So what we're looking at is heat capacity at 300 K, entropy at 298 K and transverse speed of sound for 15 crystals that contain aluminium, all calculated with PET-OMAD-S in UPET.

```
crystal    structure  isobaric heat capacity at 300 K (J/(K·mol of atoms))  entropy at 298 K (J/(K·mol of atoms))  transverse speed of sound (km/s)
TiAlN2         P-4m2                                                 17.60                                  14.50                             4.586
ScAlGaN3        P3m1                                                 18.92                                  15.80                             5.173
AlBiO3           R3c                                                 19.40                                  20.45                             2.958
SrAlSiH         P3m1                                                 18.68                                  22.75                             3.529
TaNbAl6         Cmmm                                                 22.63                                  24.26                             3.859
Al4RhIr3       Im-3m                                                 22.64                                  26.73                             2.999
Sc2Al5Rh      I4/mmm                                                 23.00                                  27.06                             4.095
LuAl3     Cu3Au type                                                 24.24                                  29.71                             3.034
Al2Se3          R-3c                                                 23.26                                  30.07                             2.902
AlAgS2         I-42d                                                 22.03                                  31.61                             2.158
Al3Pd5          Cmmm                                                 23.77                                  31.84                             2.729
Al2CuPt         P2/m                                                 23.37                                  32.15                             2.510
Al3GaSb4       P-4m2                                                 23.05                                  34.40                             2.495
LiAlTe2        I-42d                                                 22.94                                  35.71                             1.646
Al2CdTe4         I-4                                                 23.61                                  40.59                             1.875
```

For transverse speed of sound, the two ends are ScAlGaN3 at 5.173 km/s and LiAlTe2 at 1.646 km/s. There's a tendency here in the other direction. Where the entropy at 298 K is higher, the transverse speed of sound is usually lower. Against the trend, Sc2Al5Rh has a higher entropy at 298 K than AlBiO3, 27.06 J/(K·mol of atoms) against 20.45 J/(K·mol of atoms), and a transverse speed of sound that is higher, 4.095 km/s against 2.958 km/s. Another case of the same kind is Al2CuPt next to AlAgS2. Here Al2CuPt sits at 32.15 J/(K·mol of atoms) in entropy at 298 K and AlAgS2 at 31.61 J/(K·mol of atoms), so Al2CuPt is the one whose entropy at 298 K is higher. Even so, Al2CuPt has a transverse speed of sound of 2.510 km/s, which is higher than the 2.158 km/s of AlAgS2.